Formation energy, mean nearest-neighbour distance and density across a set of crystals of space group R-3m

Below, 18 crystals of space group R-3m are compared by their formation energy, mean nearest-neighbour distance and density, each calculated with PET-OMat-S as implemented in UPET 0.3.1.

```
crystal,formation energy (eV/atom),mean nearest-neighbour distance (Å),density (g/cm³)
Ta7Co6,-0.26,2.56,14.42
AgAu,-0.05,2.92,14.19
HfPd3,-0.87,2.81,12.82
La2AlPt3,-1.07,2.85,12.16
RhMo,-0.04,2.75,11.13
Cu3Pd2,-0.03,2.58,10.01
Cd6AgAu,-0.02,2.97,9.87
Co3Ru,0.14,2.50,9.75
TaAgP2,-0.16,2.63,8.43
Rb4Au7Sn2,-0.37,2.97,7.86
SnPb4Te5,-0.39,3.26,7.52
LiY3Hg2Pd2,-0.32,2.88,7.49
ZrVC2,-0.60,2.18,6.30
Cd4SnS5,-0.49,2.77,5.59
Co4RuSi10,-0.41,2.32,5.14
Al3Cu2,-0.11,2.58,4.86
CdCN2,0.00,1.53,4.61
Ti4C3,-0.56,2.08,4.23
```

We find no consistent pattern linking the density to the formation energy in this table. The highest formation energy in the table belongs to Co3Ru (0.14 eV/atom), and the lowest to La2AlPt3 (-1.07 eV/atom).